Results for crystals of space group P1: formation energy, band gap, density and mean nearest-neighbour distance

The formation energy, band gap, density and mean nearest-neighbour distance shown here for 18 crystals of space group P1 come from PBEsol calculations run in the unnamed code.

```
crystal        formation energy (eV/atom)  band gap (eV)  density (g/cm³)  mean nearest-neighbour distance (Å)
Zn4AsPH2O10                       −1.5869           2.80             4.38                               1.5601
TaNbV2O10                         −2.5324           1.67             4.92                               1.7725
TaNb3O10                          −2.7506           2.71             6.13                               1.8689
TaNb5O15                          −2.7016           2.69             5.51                               1.9198
TaNbO5                            −2.7547           2.74             6.59                               1.9258
Ge3Se5O                           −0.3598           0.94             4.76                               2.1911
HfTa2Nb2C5                        −0.7446           0.00            11.66                               2.2160
Cd2SiGeAsP3                       −0.1338           1.03             4.62                               2.3476
AlAgSiTeSe3                       −0.4217           1.75             4.95                               2.3960
Al4Ga2SbAs3P2                     −0.3742           1.10             3.97                               2.4113
Co6PtRh4Ir                         0.0411           0.00            12.92                               2.5274
MgZnCd2TeSe3                      −0.6761           1.03             5.12                               2.5335
In4Te3S3                          −0.3775           0.88             5.08                               2.5431
GaFe2AgTe4                         0.1058           0.00             6.03                               2.5752
Zn2HgTe3                          −0.2029           0.22             7.39                               2.6573
TaNbTe5Se3                        −0.4068           0.00             7.30                               2.7375
Ge2SnTe2Se                        −0.1903           0.27             6.21                               2.7412
Cs4ZrHfI7Br5                      −1.6183           1.81             4.84                               2.9878
```

Where the band gap is larger, the formation energy tends to be lower. Cd2SiGeAsP3 and HfTa2Nb2C5 go against this tendency. The band gap of Cd2SiGeAsP3 is larger (1.03 eV against 0.00 eV), but its formation energy is higher (−0.1338 eV/atom against −0.7446 eV/atom). Averaged over the 6 crystals that contain oxygen, the band gap is 2.26 eV. For the rest it is 0.67 eV.

Calculations of this kind do not show whether all of these crystals can be made, and some of them exist only on paper.